## Computed distance to the site's neighbours and change in volume per atom for point defects in crystals that contain germanium

For 11 point defects in crystals that contain germanium, the distance to the site's neighbours and change in volume per atom were calculated with PBEsol using CP2K, and the results are given in the following table.

```
crystal      crystal structure                                                                defect  mean distance to neighbours (Å)  change in volume (%)
Pd2SiGe                 Pmc2_1                                                                25% Bi                             2.84                  5.59
Si11Ge                   P-4m2                                                              9.09% Al                             2.49                  2.32
SiGe2Sn                   Pmm2                                                               12.5% P                             2.56                  0.46
Ge                     diamond                                                               3.12% P                             2.46                  0.24
SiGe                       R3m  Ga-doped, +2.4% biaxial strain in the (0001) plane, cell of 32 atoms                             2.45                  0.13
Pd6SiGe2                   P-6                                                              16.7% Ga                             2.46                 −0.17
SiGeSn                    Pmm2                                                              12.5% In                             2.73                 −0.47
PdPt3Si2Ge2                 Pm                                                              12.5% Al                             2.67                 −0.48
Pt2Ge                    P-62m                                                              16.7% Pd                             2.73                 −0.70
Si9Ge5                    Imm2                                                               11.1% P                             2.35                 −0.97
GePbTeS                    R3m                                            In-doped, cell of 28 atoms                             2.71                 −1.56
```

The values did not reveal any clear connection between the change in volume per atom and the distance to the site's neighbours. The largest distance to the site's neighbours in the table was that of Pd2SiGe with 25% Bi (2.84 Å), and the smallest was that of Si9Ge5 with 11.1% P (2.35 Å).